The gap between filled and empty levels and change in volume per atom of gallium-doped crystals that contain phosphorus from calculation

Gathered in the table are 6 gallium-doped crystals that contain phosphorus, together with their gap between filled and empty levels and change in volume per atom as calculated with the unnamed code using PBEsol.

| crystal | crystal structure | defect | gap between filled and empty levels (eV) | change in volume (%) |
|---|---|---|---|---|
| Zn3P2 | P4_2/nmc | Ga-doped, cell of 40 atoms | 0.0 | 0.42 |
| AlIn5AsP5 | P3m1 | Ga-doped, cell of 48 atoms | 0.4 | 0.01 |
| Al3InAs3P | Pm | Ga-doped, cell of 32 atoms | 1.2 | -0.03 |
| Al3In3SbAs3P2 | P31m | Ga-doped, cell of 36 atoms | 0.7 | -0.04 |
| Al2AsP | P3m1 | Ga-doped, cell of 48 atoms | 1.4 | -0.04 |
| AlInP2 | P3m1 | Ga-doped, cell of 36 atoms | 1.3 | -0.05 |

Of the crystals in the table, Ga-doped Al2AsP has the largest gap between filled and empty levels, at 1.4 eV, while Ga-doped Zn3P2 has the smallest, at 0.0 eV. On the whole, the gap between filled and empty levels and the change in volume per atom move in opposite directions: where the gap between filled and empty levels is larger, the change in volume per atom is usually smaller. One pair that goes against it is Ga-doped Al3InAs3P and Ga-doped Al3In3SbAs3P2. Although Ga-doped Al3InAs3P has the larger gap between filled and empty levels, 1.2 eV compared with 0.7 eV, its change in volume per atom of -0.03 % is larger than the -0.04 % of Ga-doped Al3In3SbAs3P2.